Computed effective electron mass, mean nearest-neighbour distance, minimum direct gap and effective hole mass of crystals that contain molybdenum

The table below lists 10 crystals that contain molybdenum with their effective electron mass, mean nearest-neighbour distance, minimum direct gap and effective hole mass, all calculated with LDA in SIESTA 5.4.2.

| crystal | structure | electron mass (mₑ) | mean nearest-neighbour distance (Å) | minimum direct gap (eV) | hole mass (mₑ) |
|---|---|---|---|---|---|
| Mo2TeSe3 | P3m1 | 0.526 | 2.5639 | 1.1 | 1.11 |
| W3MoTe2Se6 | P3m1 | 0.534 | 2.5665 | 1.2 | 0.87 |
| Mo2Se3S | P3m1 | 0.531 | 2.4789 | 1.3 | 0.89 |
| MoTeSe | P6_3mc | 0.501 | 2.5986 | 1.3 | 1.04 |
| WMoSe4 | P-3m1 | 0.528 | 2.5305 | 1.4 | 0.95 |
| MoSe2 | P6_3/mmc | 0.521 | 2.5278 | 1.5 | 0.89 |
| WMoSe2S2 | P3m1 | 0.501 | 2.4404 | 1.5 | 0.73 |
| MoSe2 | R3m | 0.553 | 2.5281 | 1.6 | 0.89 |
| Mo2SeS3 | P-3m1 | 0.633 | 2.4141 | 1.6 | 0.82 |
| MoS2 | R3m | 0.570 | 2.3901 | 1.8 | 0.66 |

Broadly speaking, the crystals whose mean nearest-neighbour distance is larger are the ones whose minimum direct gap is smaller. One exception is MoTeSe compared with Mo2TeSe3: MoTeSe has the larger mean nearest-neighbour distance of the two (2.5986 Å against 2.5639 Å), yet its minimum direct gap is larger (1.3 eV against 1.1 eV). For the minimum direct gap, the range runs from 1.1 eV for Mo2TeSe3 up to 1.8 eV for MoS2.